Substitution energy, distance to the site's neighbours and change in volume per atom of indium-doped crystals

Here we look at 9 indium-doped crystals. For each one, PET-OMAD-S calculations in UPET gave the substitution energy, distance to the site's neighbours and change in volume per atom shown in the table.

| crystal | crystal structure | defect | substitution energy (eV) | mean distance to neighbours (Å) | change in volume (%) |
|---|---|---|---|---|---|
| MgZn2CdS4 | P3m1 | In-doped, cell of 32 atoms | 0.62 | 2.478 | 0.453 |
| Ge | P6_3/mmc | In-doped, cell of 36 atoms | 0.55 | 2.567 | 1.374 |
| Si2Ge3Sn | P3m1 | In-doped, cell of 24 atoms | 0.35 | 2.577 | 2.159 |
| AlNiCuAg | F-43m | In-doped, cell of 32 atoms | 0.88 | 2.660 | 1.582 |
| SiGeSn2 | P3m1 | In-doped, cell of 32 atoms | 0.54 | 2.697 | 1.123 |
| Cu3Ge | P-6m2 | In-doped, cell of 36 atoms | 0.52 | 2.708 | 1.422 |
| Mo | bcc | In-doped, cell of 32 atoms | 1.04 | 2.788 | 0.787 |
| Nb3Sn | Pm-3n | In-doped, cell of 32 atoms | 0.85 | 2.947 | 0.036 |
| CaGaAgSb2 | P3m1 | In-doped, cell of 30 atoms | 2.17 | 3.487 | −0.355 |

- There is a clear tendency in the table. Crystals whose change in volume per atom is larger usually have a substitution energy that is lower.
- One pair that goes against it is In-doped AlNiCuAg (change in volume per atom 1.582 %, substitution energy 0.88 eV) and In-doped SiGeSn2 (change in volume per atom 1.123 %, substitution energy 0.54 eV). In-doped AlNiCuAg has the larger change in volume per atom, yet its substitution energy is higher.
- Mean change in volume per atom: 1.519 % for the 4 crystals that contain germanium, 0.501 % for all others.